## Computed values for point defects in crystals that contain mercury: change in volume per atom and distance to the site's neighbours

These are my r2SCAN results from VASP for 14 point defects in crystals that contain mercury, listing the change in volume per atom and distance to the site's neighbours of each.

| crystal | crystal structure | defect | change in volume (%) | mean distance to neighbours (Å) |
|---|---|---|---|---|
| NaHg | Cmcm | 25% Cd | -3.88 | 3.37 |
| LaZnHg2 | Heusler | Cd-doped, cell of 32 atoms | 0.57 | 3.18 |
| Cd3Hg3Se4S2 | P3m1 | Br-doped, cell of 36 atoms | 1.55 | 3.01 |
| Cd2Hg2Te3Se | R3m | Sb-doped, cell of 32 atoms | 1.95 | 3.00 |
| Ag3Hg | Cu3Au type | Sn-doped, cell of 32 atoms | 0.56 | 2.97 |
| HgPd | P4/mmm | 5% Au | 0.68 | 2.95 |
| MgHgSe2 | P3m1 | Sb-doped, cell of 36 atoms | 2.06 | 2.80 |
| HgCdTe2 | P3m1 | Zn-doped, cell of 36 atoms | -1.23 | 2.68 |
| Zn3HgTe4 | P3m1 | 8.33% Al | 1.10 | 2.68 |
| ZnHgSe2 | P3m1 | Sb-doped, cell of 32 atoms | 0.64 | 2.67 |
| Hg5TeS4 | I-4m2 | 25% As | 1.32 | 2.61 |
| Cd3Hg2Te3Se2 | R3m | 16.7% P | -3.43 | 2.57 |
| ZnHg4Se5 | R3m | 25% Ga | -1.90 | 2.54 |
| Zn3HgS4 | P3m1 | 5.56% Au | 0.31 | 2.47 |

The distance to the site's neighbours tells you little about the change in volume per atom in this table. I don't see a consistent pattern. Sb-doped MgHgSe2 has the largest change in volume per atom in the table at 2.06 %, and NaHg with 25% Cd has the smallest change in volume per atom at -3.88 %.